I calculated the longitudinal speed of sound and Debye temperature of 11 crystals that contain tin with MACE-MPA-0, using MACE 0.3.16, and the values are collected in the table below.

```
crystal	structure	longitudinal speed of sound (km/s)	elastic Debye temperature (K)
Hf2SiSnO8	Cmm2	6.713	548.42
Ba2ZrSnO6	Fm-3m	6.263	483.33
Si3Sn2C5	R3m	6.122	484.50
Sc2Sn2O7	C2/m	5.910	386.37
Hf3Sn3N8	R-3m	5.481	413.41
SrTi2SnO6	Amm2	5.214	413.80
BaSnSO2	P4/mmm	4.862	359.66
BaTi2SnO6	Pmm2	4.683	374.66
Cu2AuPdSn2	I4mm	3.441	195.86
Sn2Pb2Te3Se	Pmmm	3.068	176.70
AgAu2Sn3	P-6m2	2.838	131.46
```

Where the longitudinal speed of sound is higher, the Debye temperature is mostly higher as well. I'd point out Sc2Sn2O7 and SrTi2SnO6 as a counterexample. Sc2Sn2O7 has a longitudinal speed of sound of 5.910 km/s and SrTi2SnO6 one of 5.214 km/s, while their Debye temperatures are 386.37 K and 413.80 K, so the Debye temperature of Sc2Sn2O7 is lower. Hf2SiSnO8 comes out on top in longitudinal speed of sound at 6.713 km/s, while AgAu2Sn3 sits at the bottom with 2.838 km/s. I averaged the longitudinal speed of sound separately: 5.607 km/s for the 6 crystals that contain oxygen, and 4.190 km/s for the rest.